# A table of density, mean nearest-neighbour distance and formation energy for crystals of four elements

The table below lists the density, mean nearest-neighbour distance and formation energy of 17 crystals of four elements, calculated with optB88-vdW in SIESTA.

```
crystal,structure,density (g/cm³),mean nearest-neighbour distance (Å),formation energy (eV/atom)
Cd7HgTe2S6,P3m1,5.2,2.604,-0.61
AlGa2SbAs2,I-4m2,4.6,2.548,-0.35
ScTaV2Re2,Imm2,12.0,2.711,-0.31
Hf3Nb3C2N4,C2/m,10.7,2.237,-1.53
V2AgSbO6,R3,5.5,1.962,-1.96
Ga2In4TeSe5,Cm,5.1,2.648,-0.52
Ga3InSbP3,Pmm2,4.5,2.473,-0.26
Ti2AgSbO6,R3,5.3,1.997,-2.40
TaAlN2O,Fmmm,6.9,1.993,-1.30
LiLu4GaS8,F-43m,5.3,2.479,-1.97
LuAlGa2S6,R3,4.3,2.410,-1.21
AlGaInSb3,P3m1,4.9,2.741,-0.15
La2GaNi2As,Imm2,7.0,2.667,-0.78
GaInAsP,Pmn2_1,4.7,2.475,-0.29
YTaBr7F,P1,4.6,2.433,-1.95
Pd4Bi4TeSe3,R3,9.1,2.745,-0.31
Zr2Hf2AsC3,R-3m,9.3,2.360,-1.07
```

Start with the extremes: the mean nearest-neighbour distance is largest for Pd4Bi4TeSe3, at 2.745 Å, and smallest for V2AgSbO6, at 1.962 Å. As a rule, the larger the mean nearest-neighbour distance, the higher the formation energy, though not without exceptions. One pair that goes against it is La2GaNi2As (mean nearest-neighbour distance 2.667 Å, formation energy −0.78 eV/atom) and Ga3InSbP3 (mean nearest-neighbour distance 2.473 Å, formation energy −0.26 eV/atom). La2GaNi2As has the larger mean nearest-neighbour distance, yet its formation energy is lower.